# Calculated volume per atom, degree of spin polarisation near the Fermi level and density of crystals of two elements

For 12 crystals of two elements, the volume per atom, degree of spin polarisation near the Fermi level and density were calculated with PBEsol, using VASP 6.6.1. The results are gathered in the table below.

```
crystal	structure	volume per atom (Å³)	degree of spin polarisation (%)	density (g/cm³)
Fe3N	P-6m2	9.05	37.2	8.331
Fe3Ni2	C2/m	10.90	46.1	8.680
Fe6Ru	C2/m	11.43	24.6	9.050
Co5Ru3	P3m1	11.61	14.2	10.685
Ni2Pd	C2/c	11.90	79.3	10.412
Ni3Pd2	C2/m	12.19	78.7	10.599
V3Ge	P6_3/mmc	13.23	1.9	7.074
Ti3Zn5	P4/mmm	14.54	9.1	6.718
FeW3	R-3m	14.71	28.6	17.140
CrGe	P6_3/mmc	18.13	58.7	5.708
CoCl3	ReO3 type	23.55	79.2	2.913
Ce3Sn	Cu3Au type	25.66	35.1	8.720
```

The degree of spin polarisation near the Fermi level ranges from 1.9 % for V3Ge to 79.3 % for Ni2Pd. Knowing the degree of spin polarisation near the Fermi level of a crystal here tells us little about its volume per atom. If we take the 3 crystals that contain nickel, their mean degree of spin polarisation near the Fermi level is 68.0 %. For the remaining crystals it is 32.1 %.